## A table of band gaps for crystals of two elements

We calculated the band gaps of 8 crystals of two elements with vdW-DF-C09 in SIESTA 5.4.2, and the results are listed below. For the geometry, we relied on structures that had already been relaxed with PBEsol. The mean atomic mass is not a result of the calculations. It follows directly from the formula.

| crystal | structure | mean atomic mass (u) | band gap (eV) |
|---|---|---|---|
| ZrO2 | I4_1/amd | 41.1 | 3.8 |
| Na2S | Pnma | 26.0 | 2.2 |
| TaCo | WC type | 119.9 | 0.0 |
| RuSi | P2_13 | 64.6 | 0.2 |
| FeCo7 | P4/mmm | 58.5 | 0.0 |
| SiGe | Imm2 | 50.4 | 0.5 |
| IrSi | P2_13 | 110.2 | 0.0 |
| ZrTi | P-6m2 | 69.5 | 0.0 |

A higher mean atomic mass mostly goes with a smaller band gap in this table, although the trend is not strict. ZrO2 goes against this: its mean atomic mass is higher than that of Na2S (41.1 u against 26.0 u), yet its band gap is larger (3.8 eV against 2.2 eV).